## A look at crystals that contain palladium through their volume per atom and shear modulus

None of the numbers in this table were measured. They are the volume per atom and shear modulus of 12 crystals that contain palladium, computed with MACE-MPA-0 in MACE.

| crystal | structure | volume per atom (Å³) | shear modulus (GPa) |
|---|---|---|---|
| NiPd2Si6 | Immm | 15.42 | 23.5 |
| MnFe2Ni6Pd3 | Pm | 12.57 | 82.6 |
| PdS | rock salt | 16.23 | 26.7 |
| Eu3In4Pd4 | I-43m | 25.53 | 14.2 |
| MnNiPdPt | P2/m | 14.26 | 70.9 |
| Fe3Co4Pd5 | Pmmm | 13.37 | 81.7 |
| Pd3PtSi2Ge2 | Cm | 15.67 | 50.6 |
| PdPtSiGe | Pc | 15.77 | 50.6 |
| Ti4CuPd | P4/mmm | 18.50 | 19.6 |
| Ni12PdPt2 | C2/m | 12.11 | 89.5 |
| Ti3PdSi2Ge2 | Pm | 16.18 | 33.9 |
| MnFeNi5Pd | Amm2 | 11.96 | 92.3 |

- Of all the crystals in the table, Eu3In4Pd4 has the largest volume per atom, at 25.53 Å³, and MnFeNi5Pd has the smallest, at 11.96 Å³.
- Crystals with a larger volume per atom tend to have a lower shear modulus.
- The tendency does not hold everywhere. Compared with NiPd2Si6, PdPtSiGe has a larger volume per atom (15.77 Å³ against 15.42 Å³) but a higher shear modulus (50.6 GPa against 23.5 GPa).
- The 5 crystals that contain nickel have a mean volume per atom of 13.26 Å³, while the rest average 17.32 Å³.